Below are 15 crystals that contain oxygen. Their formation energy and minimum direct gap come from LDA calculations run in VASP 6.6.1.

```
crystal                 formation energy (eV/atom)  minimum direct gap (eV)
SnO2 (Fd-3m)                               -1.4328                     1.75
Zn4CdGeO6 (R3)                             -1.5762                     2.03
Cs2RbTaO8 (I-42m)                          -1.7718                     3.56
GaIn2BiO6 (R3)                             -1.8706                     2.38
GaBiO3 (R3c)                               -1.8804                     3.24
TaNbH2O6 (R32)                             -2.3760                     2.51
YNbGe2O8 (I-4)                             -2.7858                     2.99
TaNbO5 (I4mm)                              -2.9313                     1.22
SrCaTi4Pb2O12 (I4/mmm)                     -3.1178                     1.89
BaSrZrSnO6 (Pmmm)                          -3.1578                     3.92
Sc2TiGeO6 (R3)                             -3.2138                     1.68
Sc2HfGeO7 (Cm)                             -3.3602                     4.63
Lu2AlGaO6 (C2/m)                           -3.4022                     4.01
Sr2LuNbO6 (P4/mmm)                         -3.4425                     0.28
CaLa2HfO6 (P2_1/c)                         -3.8250                     4.44
```

Of the crystals in the table, SnO2 has the highest formation energy, -1.4328 eV/atom, and CaLa2HfO6 the lowest, -3.8250 eV/atom. Knowing the minimum direct gap of a crystal in this set says little about its formation energy.